Calculated mean nearest-neighbour distance and density of states near the Fermi level of crystals of four elements

For 11 crystals of four elements, the mean nearest-neighbour distance and density of states near the Fermi level were calculated with VASP at the r2SCAN+rVV10 level and are given in the table.

```
crystal             mean nearest-neighbour distance (Å)  DOS within 0.2 eV of the Fermi level (states/eV per atom)
NbMo2Te4Se2 (P3m1)                               2.6833                                                      0.492
ZrReTe2S2 (P-6m2)                                2.6697                                                      0.907
SnBiSbS4 (R3m)                                   2.6250                                                      0.447
ReWTe3S (P3m1)                                   2.6117                                                      0.418
Ti3NbSi2Ge2 (Pmmm)                               2.6044                                                      0.530
ReMoSe2S2 (P3m1)                                 2.4398                                                      0.592
Ni2Sb2Se3S3 (R3)                                 2.4342                                                      0.533
NiAu2PtSi4 (Pm)                                  2.3324                                                      0.255
Ga2InSbN2 (Imm2)                                 2.1458                                                      0.165
TaSi3Ge2C2 (P3m1)                                2.1245                                                      0.343
InB3As2N2 (P3m1)                                 1.9732                                                      0.109
```

A larger mean nearest-neighbour distance usually goes together with a higher density of states near the Fermi level in this table. The trend is broken by NbMo2Te4Se2 and ReMoSe2S2. With 2.6833 Å, NbMo2Te4Se2 has a larger mean nearest-neighbour distance than ReMoSe2S2 with 2.4398 Å, but the density of states near the Fermi level of NbMo2Te4Se2 (0.492 states/eV per atom) is lower than that of ReMoSe2S2 (0.592 states/eV per atom). The highest density of states near the Fermi level in the table is that of ZrReTe2S2, 0.907 states/eV per atom, and the lowest is that of InB3As2N2, 0.109 states/eV per atom.